To get a feel for how such data can be read, we start from a table of 9 crystals of space group P31m. Their band gaps were calculated with HSE06@PBE in GPAW 26.7.0. The structures used here were not relaxed with the same method but had been relaxed beforehand with PBEsol. One column needs no calculation at all: the mean atomic mass comes straight from the formula of each crystal.

| crystal | band gap (eV) | mean atomic mass (u) |
|---|---|---|
| AlGa5Sb6 | 0.7 | 92.18 |
| Mg3Hg3Se5S | 1.2 | 91.80 |
| AlGa5As6 | 1.4 | 68.76 |
| AlGa5P6 | 2.2 | 46.79 |
| Mg3SiGe2P3N3 | 2.3 | 31.77 |
| Al6P5N | 2.3 | 27.56 |
| AlGa5N6 | 3.6 | 38.30 |
| Al5InN6 | 4.3 | 27.81 |
| Mg5ZnO6 | 4.7 | 23.57 |

Of all the crystals listed, Mg5ZnO6 has the largest band gap (4.7 eV) and AlGa5Sb6 the smallest (0.7 eV). There is a clear inverse trend between the mean atomic mass and the band gap. On the whole, the crystals with a higher mean atomic mass show a smaller band gap.

We should not expect the rule to hold for every pair. For AlGa5N6 and Al6P5N, the mean atomic mass values are 38.30 u and 27.56 u, so AlGa5N6 has the higher one, but the band gap values are 3.6 eV and 2.3 eV, and the band gap of AlGa5N6 is larger. Al6P5N and Al5InN6 are close in mean atomic mass, at 27.56 u and 27.81 u, but they differ clearly in band gap, which is 2.3 eV for Al6P5N and 4.3 eV for Al5InN6.